We start with a table of 9 films with (100) faces that contain oxygen. Its columns show the mean nearest-neighbour distance and density of states near the Fermi level, each calculated with CP2K at the PBE level.

```
crystal           crystal structure                     film  mean nearest-neighbour distance (Å)  DOS within 0.2 eV of the Fermi level (states/eV per atom)
TiIrO4(100)                    Cmmm                    9.6 Å                               1.9377                                                       0.63
Ta3W3Se2O10(100)                  –  10 Å, Se at the surface                               2.0663                                                       0.45
IrO2(100)                    rutile                    4.5 Å                               1.9609                                                       0.96
TaWO4(100)                        –   10 Å, O at the surface                               1.9671                                                       0.45
Ir5S2O8(100)                      –   11 Å, S at the surface                               2.0054                                                       0.62
Nb3W3S2O10(100)                   –   11 Å, S at the surface                               2.0333                                                       0.50
TiWO4(100)                     Cmmm                   13.3 Å                               1.9219                                                       0.53
RuO2(100)                    rutile                    4.5 Å                               1.9100                                                       0.96
NbWO4(100)                        –   11 Å, O at the surface                               1.9632                                                       0.48
```

Splitting the table in two is useful here: the 5 crystals that contain tungsten average 0.48 states/eV per atom in density of states near the Fermi level, and the others average 0.79 states/eV per atom. The density of states near the Fermi level and the mean nearest-neighbour distance tend to move in opposite directions in this table, although not without exception. Compared with TiWO4(100), IrO2(100) has the higher density of states near the Fermi level (0.96 states/eV per atom against 0.53 states/eV per atom), yet its mean nearest-neighbour distance of 1.9609 Å is larger than the 1.9219 Å of TiWO4(100).